The table collects PBE results from SIESTA for the Fermi velocity and density of states near the Fermi level of 10 crystals of the CdI2 type. The calculations start from structures relaxed with PBEsol. Only the mean atomic mass derives from the formula itself, not from the calculations.

| crystal | mean Fermi velocity (×10⁵ m/s) | mean atomic mass (u) | DOS within 0.2 eV of the Fermi level (states/eV per atom) |
|---|---|---|---|
| Fe2Ni | 2.745 | 56.79 | 1.1 |
| TiW2 | 3.779 | 138.52 | 1.0 |
| In2Ni | 5.792 | 96.11 | 0.6 |
| V2C | 2.260 | 37.96 | 0.5 |
| W2Mo | 7.994 | 154.54 | 0.5 |
| NbW2 | 8.248 | 153.53 | 0.4 |
| TaW2 | 7.796 | 182.88 | 0.4 |
| In2Au | 11.503 | 142.20 | 0.3 |
| In2Cu | 11.370 | 97.73 | 0.3 |
| In2Ag | 10.996 | 112.50 | 0.3 |

With 11.503 ×10⁵ m/s, In2Au tops the table in Fermi velocity, and V2C comes last with 2.260 ×10⁵ m/s. The Fermi velocity and the density of states near the Fermi level run in opposite directions, with a higher Fermi velocity generally going with a lower density of states near the Fermi level.

The tendency does not hold for TiW2 and V2C. With a Fermi velocity of 3.779 ×10⁵ m/s, TiW2 exceeds V2C (2.260 ×10⁵ m/s) in this respect, but its density of states near the Fermi level of 1.0 states/eV per atom is higher than that of V2C, which is 0.5 states/eV per atom. The 4 crystals that contain indium have a mean Fermi velocity of 9.915 ×10⁵ m/s, and the others one of 5.470 ×10⁵ m/s.